We calculated surface energy, ionisation energy and electron affinity for 10 films with (100) faces with PBEsol. Quantum ESPRESSO 7.5 was used for all runs. The results are listed below.

```
crystal         crystal structure    film  surface energy (J/m²)  ionisation energy (eV)  electron affinity (eV)
BaHCl(100)                 P4/nmm   6.5 Å                    0.5                    4.42                   1.284
AlGa2P3(100)                I-4m2   3.9 Å                    0.7                    5.74                   3.763
In5SbP4(100)                I-4m2   8.5 Å                    0.6                    4.72                   4.000
Ga5As4P(100)                 Imm2   7.9 Å                    0.7                    5.04                   4.062
Ag2S(100)                    Cmcm   7.0 Å                    0.5                    5.01                   4.261
AlGa4P5(100)                I-4m2   7.7 Å                    0.9                    5.44                   4.297
InHO2(100)                 Pmn2_1   8.2 Å                    1.3                    6.26                   4.678
AlGa4As4P(100)              I-4m2   6.0 Å                    0.8                    5.13                   4.973
AlGa4N5(100)                  I-4  10.6 Å                    3.5                    5.80                   5.702
Nb2SeCO2(100)                P2_1  10.9 Å                    0.5                    6.46                   5.850
```

Nb2SeCO2(100) has the largest electron affinity in the table, at 5.850 eV. BaHCl(100) has the smallest, at 1.284 eV. The electron affinity and the ionisation energy tend to increase together in this table. Compare Ag2S(100) with AlGa2P3(100). The electron affinity is 4.261 eV for Ag2S(100) and 3.763 eV for AlGa2P3(100). The ionisation energy is 5.01 eV for Ag2S(100) and 5.74 eV for AlGa2P3(100), so Ag2S(100) has the lower ionisation energy despite its larger electron affinity.